Crystals of space group Pmm2: mean nearest-neighbour distance, formation energy and density

I calculated the mean nearest-neighbour distance, formation energy and density of 8 crystals of space group Pmm2 with LDA in GPAW, and the results are in the table below. The mean atomic mass needs no calculation of this kind, since it follows from the formula of each crystal.

\begin{tabular}{lrrrr}
\hline
crystal & mean atomic mass (u) & mean nearest-neighbour distance (Å) & formation energy (eV/atom) & density (g/cm³) \\
\hline
LuZrHf2 & 155.79 & 3.10 & 0.022 & 11.7 \\
GaIn3Sb3P & 101.30 & 2.58 & -0.119 & 5.7 \\
Ni3Cu3Sn2 & 75.52 & 2.54 & -0.127 & 10.0 \\
Ga4SbAs2P & 72.68 & 2.42 & -0.264 & 5.3 \\
TiTaW2Si4 & 88.60 & 2.55 & -0.286 & 10.1 \\
CdSnTeSe & 109.42 & 2.79 & -0.317 & 6.9 \\
Al4SbP3 & 40.33 & 2.39 & -0.456 & 3.1 \\
SrPbPI & 113.17 & 2.84 & -0.680 & 4.6 \\
\hline
\end{tabular}

Of all the crystals here, LuZrHf2 has the largest mean nearest-neighbour distance (3.10 Å), while Al4SbP3 has the smallest (2.39 Å). Ranking the table by mean atomic mass gives exactly the ranking by mean nearest-neighbour distance, with no crystal out of place.